### Computed effective electron mass, volume per atom, minimum direct gap and density, crystals of space group P3m1 that contain oxygen

This table collects effective electron mass, volume per atom, minimum direct gap and density for 13 crystals of space group P3m1 that contain oxygen, all obtained from PBEsol calculations in VASP.

```
crystal	electron mass (mₑ)	volume per atom (Å³)	minimum direct gap (eV)	density (g/cm³)
Si3CO8	0.61	15.20	5.1	2.04
Hf2SiGeO8	0.60	23.55	3.8	3.44
ScAlO3	0.45	11.06	3.5	3.60
Mg4GeSnO8	0.36	11.54	2.6	4.28
YSc3Al2O9	1.24	10.61	3.1	4.40
YAlO3	0.38	11.82	3.1	4.61
Mg4HfGeO8	0.42	11.56	3.4	4.89
YScO3	0.95	12.11	4.0	4.99
BaTiO3	1.64	13.49	2.1	5.74
YInO3	0.30	12.78	2.0	6.54
ZrHfSiO6	1.38	9.80	2.4	7.42
ScBi3O6	0.62	14.14	1.6	9.02
LuYBi2O6	0.45	14.00	2.1	9.23
```

The volume per atom is largest for Hf2SiGeO8, at 23.55 Å³, and smallest for ZrHfSiO6, at 9.80 Å³. The volume per atom does not follow the effective electron mass in any clear way here. The 3 crystals that contain silicon have a mean volume per atom of 16.18 Å³. The others average 12.31 Å³. Si3CO8 and Hf2SiGeO8 have nearly the same effective electron mass (0.61 mₑ and 0.60 mₑ) but clearly different volumes per atom (15.20 Å³ and 23.55 Å³).

Calculations of this kind say nothing about whether each crystal can be made, and some of these crystals exist only on paper.